# Computed maximum atomic spin moments across crystals of space group P4/mmm

For 17 crystals of space group P4/mmm, maximum atomic spin moments were calculated with VASP at the LAK level, and the results are collected below. These results rest on structures relaxed earlier with PBEsol. Mean atomic masses were taken from the formulas, not from the calculations.

\begin{tabular}{lrr}
\hline
crystal & mean atomic mass (u) & max. spin moment of an atom (μB) \\
\hline
CrW2O9 & 47 & 1.5 \\
Al4Co15 & 52 & 2.0 \\
CdCoO3 & 44 & 2.0 \\
HfFe2W & 119 & 2.1 \\
CoAu & 128 & 2.1 \\
TiCrCN & 31 & 2.4 \\
ZrCrCN & 42 & 2.6 \\
Fe2NiPt & 91 & 3.1 \\
MnCo3Pt2 & 104 & 3.1 \\
FeNi9Pt2 & 81 & 3.2 \\
Fe3Co4Ni5 & 58 & 3.2 \\
Mn2Co5Pt & 75 & 3.3 \\
MnAl2Ni3 & 47 & 3.8 \\
FePb2BiO6 & 78 & 3.9 \\
Sm2VZnO6 & 51 & 5.1 \\
Eu2ZrTiO6 & 54 & 6.4 \\
Eu2TeS & 116 & 6.5 \\
\hline
\end{tabular}

Here, mean atomic mass seems unrelated to maximum atomic spin moment. On average, the maximum atomic spin moment comes to 2.2 μB for the 3 crystals that contain chromium, against 3.6 μB for the rest.